# Films that contain arsenic: calculated surface energy and mean nearest-neighbour distance

For 11 films that contain arsenic, the surface energy and mean nearest-neighbour distance were calculated with PET-OMat-S in UPET 0.3.1. The results are given in the following table.

```
crystal	crystal structure	film	surface energy (J/m²)	mean nearest-neighbour distance (Å)
Ga3AlAs4(010)	Cm	6.1 Å	0.6	2.46
Al3SbAs2(11-20)	P3m1	8.3 Å	0.6	2.50
Al4GaAs5(010)	Cm	6.0 Å	0.7	2.46
Ga2BiAs(11-20)	R3m	6.4 Å	0.3	2.56
Fe2As(100)	P4/nmm	5.5 Å	1.4	2.41
Al5As4P(11-20)	R3m	8.0 Å	0.7	2.42
GaNi2As(010)	Pmc2_1	5.7 Å	1.2	2.31
Al3Sb2As(010)	Imm2	6.3 Å	0.6	2.56
Sr3As4(010)	Fdd2	13.3 Å	0.4	2.79
Ga3As2P(010)	Imm2	17.8 Å	0.6	2.42
Ga4CdAs4S(11-20)	R3m	6.0 Å	0.5	2.44
```

The surface energy tends to decrease as the mean nearest-neighbour distance increases. Crystals whose mean nearest-neighbour distance is larger mostly show a lower surface energy. This does not hold for Al4GaAs5(010) and Ga3As2P(010). The mean nearest-neighbour distance is 2.46 Å for Al4GaAs5(010) and 2.42 Å for Ga3As2P(010), whereas the surface energy is 0.7 J/m² for Al4GaAs5(010) and 0.6 J/m² for Ga3As2P(010), so that the surface energy of Al4GaAs5(010) is higher. A second exception is given by Al3SbAs2(11-20) and Ga4CdAs4S(11-20). Of the two, the larger mean nearest-neighbour distance belongs to Al3SbAs2(11-20) (2.50 Å, against 2.44 Å for Ga4CdAs4S(11-20)), while its surface energy of 0.6 J/m² is nonetheless higher than the 0.5 J/m² of Ga4CdAs4S(11-20). The surface energy ranges from 0.3 J/m² for Ga2BiAs(11-20) to 1.4 J/m² for Fe2As(100). For Fe2As(100) and Ga3As2P(010), the mean nearest-neighbour distance differs only slightly (2.41 Å against 2.42 Å), whereas the surface energy differs markedly (1.4 J/m² against 0.6 J/m²).